The following table holds maximum gap near the Fermi level and distance to the site's neighbours of 11 tantalum-doped crystals, as computed with GFN1-xTB in tblite 0.8.0.

\begin{tabular}{lrrrr}
\hline
crystal & crystal structure & defect & max. gap near the Fermi level (eV) & mean distance to neighbours (Å) \\
\hline
MoSe2 & – & Ta-doped, sheet, cell of 36 atoms & 1.6 & 2.549 \\
WMoSe2S2 & P-3m1 & Ta-doped, cell of 36 atoms & 1.1 & 2.491 \\
W2MoS6 & Cm & Ta-doped, cell of 36 atoms & 1.6 & 2.441 \\
WMoS4 & R3m & Ta-doped, cell of 24 atoms & 1.4 & 2.441 \\
WSeS & P3m1 & Ta-doped, cell of 36 atoms & 1.2 & 2.443 \\
WMo3Se2S6 & Cm & Ta-doped, cell of 24 atoms & 1.0 & 2.473 \\
WMo3Se8 & Pmm2 & Ta-doped, cell of 24 atoms & 1.0 & 2.553 \\
Mo4Se3S5 & P3m1 & Ta-doped, cell of 36 atoms & 0.5 & 2.450 \\
WMoSe4 & – & Ta-doped, sheet, cell of 36 atoms & 1.7 & 2.553 \\
MoS2 & P6\_3/mmc & Ta-doped, cell of 24 atoms & 0.9 & 2.438 \\
WS2 & P6\_3/mmc & Ta-doped, cell of 24 atoms & 1.8 & 2.439 \\
\hline
\end{tabular}

The maximum gap near the Fermi level does not follow the distance to the site's neighbours in any clear way here.